Calculated elastic constant C33, formation energy and elastic constant C13 for crystals that contain tellurium

This page collects calculated elastic constant C33, formation energy and elastic constant C13 for 10 crystals that contain tellurium. The calculations used PET-OMat-S in UPET.

```
crystal,structure,C33 (GPa),formation energy (eV/atom),C13 (GPa)
In2Te5,I4/m,54.72,-0.2424,12
Sn2TeS,P4/mmm,112.75,-0.2763,12
Zn4Cd4Te7Se,P3m1,75.99,-0.4754,23
NaMgCuTe2,P-4m2,61.95,-0.4899,25
Zn5Te3Se2,R3m,88.76,-0.5464,25
HgPbTeSe,P3m1,36.57,-0.2606,26
NaCdCuTe2,P-4m2,59.94,-0.3240,27
CuBiTe2,R3m,61.42,-0.0044,29
VCrTe3,R-3,75.42,-0.2610,30
ThAsTe,P4/nmm,111.51,-1.1710,50
```

The formation energy does not follow the elastic constant C13 in any obvious way.